### Table of electron affinity, minimum direct gap and ionisation energy for films that contain silicon

For 8 films that contain silicon, the electron affinity, minimum direct gap and ionisation energy below were calculated with HSE06@PBE using GPAW. Structures had been relaxed with PBEsol before these calculations.

| crystal | crystal structure | film | electron affinity (eV) | minimum direct gap (eV) | ionisation energy (eV) |
|---|---|---|---|---|---|
| Si5Sn(010) | Imm2 | 5.9 Å, H-capped | 2.9 | 1.80 | 4.68 |
| Si2Sn(010) | Imm2 | 18.4 Å, H-capped | 3.7 | 1.04 | 4.70 |
| Si3Ge(11-20) | R3m | 5.8 Å, H-capped | 3.0 | 2.14 | 5.16 |
| Si2CN4(010) | P2_1/m | 6.9 Å | 3.9 | 2.18 | 6.06 |
| MgSiN2(110) | – | 10 Å, Mg at the surface | 2.3 | 4.15 | 6.25 |
| Ga2SiGeO7(010) | Cm | 4.1 Å | 4.2 | 3.47 | 7.69 |
| SiO2(0001) | – | 13 Å, O at the surface | 4.0 | 5.78 | 9.76 |
| SiGeO4(010) | P2_1/c | 4.3 Å | 5.0 | 5.01 | 10.04 |

A higher ionisation energy tends to go with a larger electron affinity. The tendency fails for MgSiN2(110) compared with Si2Sn(010): ionisation energy 6.25 eV against 4.70 eV, yet electron affinity 2.3 eV against 3.7 eV, so its electron affinity is smaller despite its higher ionisation energy. The electron affinity ranges from 2.3 eV for MgSiN2(110) to 5.0 eV for SiGeO4(010).